### Films with (010) faces that contain tellurium: electron affinity, ionisation energy, mean nearest-neighbour distance and band gap

We calculated the electron affinity, ionisation energy, mean nearest-neighbour distance and band gap of 10 films with (010) faces that contain tellurium with PBEsol, using the unnamed plane-wave code. The results are summarized in the table.

```
crystal,crystal structure,film,electron affinity (eV),ionisation energy (eV),mean nearest-neighbour distance (Å),band gap (eV)
Nb2Te3(010),C2/m,3.6 Å,4.50,4.653,2.66,0.2
In4Te3O3(010),Cm,4.2 Å,4.18,5.654,2.31,1.5
Ga2In2Te5S(010),Cm,8.3 Å,4.11,5.357,2.55,1.2
GeSnSb2Te5(010),Cm,12.2 Å,4.04,4.525,2.84,0.5
Mg2Zn4Te3S3(010),Cm,18.5 Å,3.92,5.273,2.40,1.4
Zn4CdTeSe4(010),Imm2,8.2 Å,3.91,5.021,2.44,1.1
Mg2Zn2CdTe5(010),Imm2,8.9 Å,3.55,5.458,2.67,1.9
K2BiSbTe4(010),C2/m,11.2 Å,3.45,4.365,3.10,0.9
Mg2Cd3Te3Se2(010),Cm,4.5 Å,3.40,5.734,2.60,2.3
Zn5TeSe2S2(010),Imm2,4.0 Å,3.33,5.211,2.32,1.9
```

As a rule, the band gap is larger where the ionisation energy is higher, though the trend is not strict. For Nb2Te3(010) and K2BiSbTe4(010), the relation is reversed. The ionisation energy of Nb2Te3(010) is higher (4.653 eV against 4.365 eV), but its band gap is smaller (0.2 eV against 0.9 eV). At 2.3 eV, the band gap of Mg2Cd3Te3Se2(010) is the largest in the set. At the other end is Nb2Te3(010), with 0.2 eV. On average, the band gap is 1.9 eV for the 3 crystals that contain magnesium, and 1.0 eV for the rest.